# Computed formation energy and bulk modulus for a set of crystals that contain lutetium

The table below lists the formation energy and bulk modulus of 6 crystals that contain lutetium, calculated with LDA in GPAW.

```
crystal      structure  formation energy (eV/atom)  bulk modulus (GPa)
LaLuV2O8         I-4m2                     -3.2942               141.0
Lu2VPO8          I-4m2                     -3.3132               166.6
LuPdSb    half-Heusler                     -1.1056               113.6
LuHgSn    half-Heusler                     -0.3313                70.5
LuBSe3            R-3c                     -0.7984                66.0
LuZnSn    half-Heusler                     -0.3689                77.2
```

Among the crystals in the table, Lu2VPO8 has the highest bulk modulus, at 166.6 GPa, and LuBSe3 has the lowest bulk modulus, at 66.0 GPa. In the majority of cases, the crystals of higher formation energy are those of lower bulk modulus. An exception is LuHgSn. Its formation energy (-0.3313 eV/atom) is higher than that of LuBSe3 (-0.7984 eV/atom), yet its bulk modulus, 70.5 GPa, is higher than the 66.0 GPa of LuBSe3.